The table below lists the net spin moment per atom and band gap of 6 crystals that contain lanthanum, calculated with HSE06 in VASP. The crystal structures had been relaxed with r2SCAN before these calculations. Mean atomic masses were derived from the formulas, not obtained from the calculations.

| crystal | structure | net moment per atom (μB) | band gap (eV) | mean atomic mass (u) |
|---|---|---|---|---|
| LaTiTaNbO8 | P2 | 0.1 | 2.1 | 49 |
| LaMnO3 | R-3c | 0.8 | 0.0 | 48 |
| LaMnO3 | Pnma | 0.8 | 0.0 | 48 |
| LaMnO3 | cubic perovskite | 0.8 | 0.0 | 48 |
| LaCrO3 | cubic perovskite | 0.6 | 3.1 | 48 |
| LaCrTeO6 | P-31c | 0.3 | 4.2 | 46 |

Averaged over the 3 crystals that contain manganese, the band gap is 0.0 eV, against 3.1 eV for the rest. By and large, net spin moment per atom decreases as band gap increases across these crystals. Against the tendency, LaCrO3 shows a larger band gap than LaTiTaNbO8 (3.1 eV vs. 2.1 eV), while its net spin moment per atom is larger (0.6 μB vs. 0.1 μB).